Calculated formation energy, net spin moment per atom and band gap on the k-point mesh of crystals of three elements

For 9 crystals of three elements, the formation energy, net spin moment per atom and band gap on the k-point mesh were obtained from PBE+U calculations carried out with VASP, and the results are collected in the following table. Gaps under 0.1 eV are given as zero. Unlike the other columns, the mean atomic mass is determined by the formula alone and was not calculated.

```
crystal             formation energy (eV/atom)  mean atomic mass (u)  net moment per atom (μB)  gap on the k-point mesh (eV)
Co2SiO5 (Cmc2_1)                        −1.886                 28.24                      0.00                          1.39
GdIr4B4 (P4_2/n)                        −0.547                107.71                      0.79                          0.00
V4AuO10 (C2/m)                          −2.052                 37.38                      0.07                          0.40
VTl3F7 (Cm)                             −2.565                 72.46                      0.09                          1.84
Ni3GeO5 (P4/nmm)                        −1.461                 36.52                      0.00                          1.90
Co2PbF10 (C2)                           −2.162                 39.62                      0.00                          1.81
Cd4Fe6O13 (Fmm2)                        −1.521                 43.16                      0.00                          1.73
Eu2Ru5Ge9 (I4/mmm)                      −0.154                 91.43                      0.00                          0.00
FeRh3O6 (Cmmm)                          −1.257                 46.06                      0.35                          0.00
```

The formation energy ranges from −2.565 eV/atom for VTl3F7 to −0.154 eV/atom for Eu2Ru5Ge9. As a rule, those crystals whose band gap on the k-point mesh is larger have a formation energy that is lower. An exception is Ni3GeO5 compared with V4AuO10. Its band gap on the k-point mesh is larger: 1.90 eV versus 0.40 eV. Its formation energy is higher: −1.461 eV/atom versus −2.052 eV/atom.